We calculated the minimum direct gap and surface energy of 21 films with (0001) faces with PBEsol, using the unnamed plane-wave code, and collect the results in the table below.

```
crystal	crystal structure	film	minimum direct gap (eV)	surface energy (J/m²)
Mg3P2(0001)	P-3m1	13.0 Å	1.89	0.74
TiZnO3(0001)	R-3	4.6 Å	3.18	0.67
BaMo3Te3(0001)	P6_3/m	4.6 Å	0.79	0.77
Sc2O3(0001)	P-3m1	22.2 Å	3.99	0.61
Ge3N4(0001)	P6_3/m	6.2 Å	1.23	2.07
MgTiO3(0001)	R-3	13.9 Å	3.60	1.11
Si3As3N(0001)	P6_3/m	9.6 Å	1.35	0.11
SiO2(0001)	P3_221	5.4 Å	3.63	2.37
In2O3(0001)	R-3c	7.3 Å	1.64	1.13
InCu3O2(0001)	R-3m	13.0 Å	0.26	0.09
MgNiO3(0001)	R-3	4.5 Å	1.32	1.07
GeO2(0001)	P3_121	17.1 Å	3.51	0.60
SnO2(0001)	P3_221	8.4 Å	1.87	0.50
Sn3N4(0001)	P6_3/m	6.9 Å	0.23	1.38
GeSb2Te2Se2(0001)	R-3m	13.0 Å	0.59	0.27
La2O3(0001)	P-3m1	12.1 Å	4.03	0.77
Y2O3(0001)	P-3m1	11.6 Å	4.29	0.87
GaInO3(0001)	R-3	4.7 Å	1.42	1.27
LaOF(0001)	R-3m	13.4 Å	4.02	0.90
Si3N4(0001)	P6_3/m	4.4 Å	1.40	3.03
LiNbO3(0001)	R-3	4.7 Å	4.09	0.29
```

Within this set, the surface energy and the minimum direct gap show no clear relation to each other. The surface energy of MgTiO3(0001) (1.11 J/m²) is close to that of In2O3(0001) (1.13 J/m²), while the minimum direct gap of MgTiO3(0001) (3.60 eV) departs clearly from that of In2O3(0001) (1.64 eV). The 14 crystals that contain oxygen have a mean minimum direct gap of 2.92 eV, compared with 1.07 eV for the remaining crystals.